Calculated defect formation energy and density of states near the Fermi level for selenium vacancies

The table below lists the defect formation energy and density of states near the Fermi level of 7 selenium vacancies, all calculated with rVV10 in VASP.

```
crystal     crystal structure                                       defect  defect formation energy (eV)  DOS within 0.4 eV of the Fermi level (states/eV per atom)
WSnTeSeS2                P3m1                 Se vacancy, cell of 23 atoms                         0.098                                                       0.29
P8TeSe3                  P3m1   Se vacancy (site 1 of 3), cell of 47 atoms                         0.193                                                       0.27
PdSe2                    Pa-3                 Se vacancy, cell of 23 atoms                         1.091                                                       0.62
PtMo3Se8                 Pmm2   Se vacancy (site 1 of 4), cell of 23 atoms                         1.236                                                       0.30
MnSb2Se4                 C2/m   Se vacancy (site 4 of 4), cell of 27 atoms                         1.672                                                       0.22
HfWSe2S2                 P3m1  Se vacancy (next to 3 Hf), cell of 23 atoms                         1.851                                                       0.24
Hf3TaTeSe7               P3m1   Se vacancy (site 5 of 7), cell of 35 atoms                         3.579                                                       0.43
```

We looked for a link between the defect formation energy and the density of states near the Fermi level, but in this table there is no clear one. Of all the crystals in the table, the Se vacancy in Hf3TaTeSe7 has the highest defect formation energy (3.579 eV) and the Se vacancy in WSnTeSeS2 the lowest (0.098 eV). All defects here are neutral. Their energies are given for atoms exchanged with the pure elements.